For 8 films with (100) faces, the surface energy and mean nearest-neighbour distance were calculated with SevenNet-0 using SevenNet and are given below.

```
crystal,crystal structure,film,surface energy (J/m²),mean nearest-neighbour distance (Å)
MgCuO2(100),Pmn2_1,5.0 Å,0.95,1.89
ZrO2(100),P4_2/nmc,3.6 Å,0.81,2.03
Sc3Ga2N5(100),C2/m,13.9 Å,1.29,2.10
CoCuSi2(100),Pmn2_1,5.1 Å,1.28,2.25
MnFe6(100),C2/m,13.3 Å,1.77,2.41
FeCo(100),Cmmm,6.9 Å,2.64,2.45
HfSi(100),Pnma,10.2 Å,2.30,2.58
TiAg(100),P4/nmm,8.7 Å,1.42,2.77
```

As a rule, crystals whose mean nearest-neighbour distance is larger also have a higher surface energy. One departure is seen for TiAg(100), whose mean nearest-neighbour distance of 2.77 Å is larger than the 2.45 Å of FeCo(100), while its surface energy of 1.42 J/m² is lower than the 2.64 J/m² of FeCo(100). The mean nearest-neighbour distance ranges from 1.89 Å for MgCuO2(100) to 2.77 Å for TiAg(100).